Data set of crystals that contain aluminium: maximum zone-centre phonon frequency without LO shift, minimum optical phonon frequency and density of states near the Fermi level

Each row of the table is one of 8 crystals that contain aluminium, and the columns give its maximum zone-centre phonon frequency without LO shift, minimum optical phonon frequency and density of states near the Fermi level. The numbers were calculated in SIESTA 5.4.2 with RPBE.

\begin{tabular}{lrrr}
\hline
crystal & max. phonon at Γ, no LO shift (cm⁻¹) & min. optical phonon at Γ (cm⁻¹) & DOS within 0.2 eV of the Fermi level (states/eV per atom) \\
\hline
MgAlHC (P4/mmm) & 879.5 & 197.0 & 0.11 \\
Al3Cu (C2/m) & 349.0 & 118.5 & 0.35 \\
AlSbP2 (P-4m2) & 372.9 & 83.9 & 0.30 \\
SrAl2 (cubic Laves) & 279.9 & 128.5 & 0.51 \\
LaAl4 (I4/mmm) & 366.6 & 105.1 & 0.50 \\
BaAl4 (I4/mmm) & 321.8 & 75.6 & 0.26 \\
Al4NiPt (I422) & 348.7 & 125.4 & 0.41 \\
Al2Pt (antifluorite) & 280.8 & 221.3 & 0.40 \\
\hline
\end{tabular}

In this table the minimum optical phonon frequency and the maximum zone-centre phonon frequency without LO shift show no clear relation. Of the crystals listed, Al2Pt has the highest minimum optical phonon frequency (221.3 cm⁻¹) and BaAl4 the lowest (75.6 cm⁻¹).